### Debye temperature and maximum zone-centre phonon frequency without LO shift of crystals that contain silicon

None of the values below were measured. The Debye temperature and maximum zone-centre phonon frequency without LO shift of these 10 crystals that contain silicon were calculated with PET-OMat-S in UPET 0.3.1.

| crystal | elastic Debye temperature (K) | max. phonon at Γ, no LO shift (cm⁻¹) |
|---|---|---|
| Si4PbC5 (Cm) | 760.6 | 886 |
| FeSi (P2_13) | 692.9 | 468 |
| Si4GePbN8 (Pm) | 561.1 | 972 |
| ZrSi2C3 (I-4m2) | 553.9 | 784 |
| CrMoSi2 (P2_1) | 545.1 | 443 |
| TiTaSi2Ge2 (C2) | 475.0 | 362 |
| ZrTi3Si2Ge2 (Pm) | 472.1 | 380 |
| Si11Ge (C222) | 470.1 | 316 |
| PdIrSi2 (Pmc2_1) | 383.9 | 411 |
| Si2Ge3Sn (I-4m2) | 335.0 | 370 |

As a rule, Debye temperature and maximum zone-centre phonon frequency without LO shift rise together in this table. The tendency has exceptions, among them TiTaSi2Ge2 and PdIrSi2. Although the Debye temperature of TiTaSi2Ge2 is higher, at 475.0 K against 383.9 K, its maximum zone-centre phonon frequency without LO shift is lower: 362 cm⁻¹ against 411 cm⁻¹. Si4GePbN8 tops the list for maximum zone-centre phonon frequency without LO shift with 972 cm⁻¹, while Si11Ge comes last with 316 cm⁻¹.